## Formation energy and maximum atomic spin moment of crystals of three elements

Listed below are 13 crystals of three elements together with their formation energy and maximum atomic spin moment. The values come from PBE calculations performed in GPAW. The mean atomic mass given in the table is derived from the composition alone.

```
crystal   structure  mean atomic mass (u)  formation energy (eV/atom)  max. spin moment of an atom (μB)
FePd2Pt3       Pmmm                142.32                     -0.1046                               3.1
CoNiPt2        Cmmm                126.95                     -0.0781                               1.9
NbVTe5         Amm2                111.69                     -0.0720                               1.8
RuPbSe4        Cmmm                104.03                      0.0530                               0.5
CoNiRu2      P4/mmm                 79.94                      0.2958                               1.6
Zr2TiGe     Heusler                 75.74                     -0.2064                               0.8
Co2NiCu3      P-3m1                 61.20                      0.0535                               1.7
CdNiS2         P3m1                 58.81                     -0.3281                               0.9
MnCuP        P4/nmm                 49.82                     -0.2367                               2.8
TaVO4          R-3m                 49.31                     -2.3632                               1.8
MgCu2O3        Pmmn                 33.23                     -1.1986                               0.1
Na6MnCl8      Fm-3m                 31.77                     -1.7104                               4.4
TiMnO3          R-3                 30.16                     -2.3734                               4.2
```

There is a general tendency for the formation energy to increase along with the mean atomic mass, with some departures from it. A case that does not fit is the comparison of FePd2Pt3 (mean atomic mass 142.32 u, formation energy -0.1046 eV/atom) with CoNiRu2 (mean atomic mass 79.94 u, formation energy 0.2958 eV/atom), where the higher mean atomic mass is accompanied by a lower formation energy. A second departure is seen for CoNiPt2 relative to Co2NiCu3: the mean atomic mass of CoNiPt2 is higher, 126.95 u versus 61.20 u, whereas its formation energy is lower, -0.0781 eV/atom versus 0.0535 eV/atom. For MnCuP the mean atomic mass is 49.82 u and the formation energy -0.2367 eV/atom. For TaVO4 the values are 49.31 u and -2.3632 eV/atom, so only the formation energy differs appreciably. The formation energies range from -2.3734 eV/atom for TiMnO3 to 0.2958 eV/atom for CoNiRu2. A mean formation energy of -1.9784 eV/atom is found for the 3 crystals that contain oxygen, against -0.2334 eV/atom for all other entries.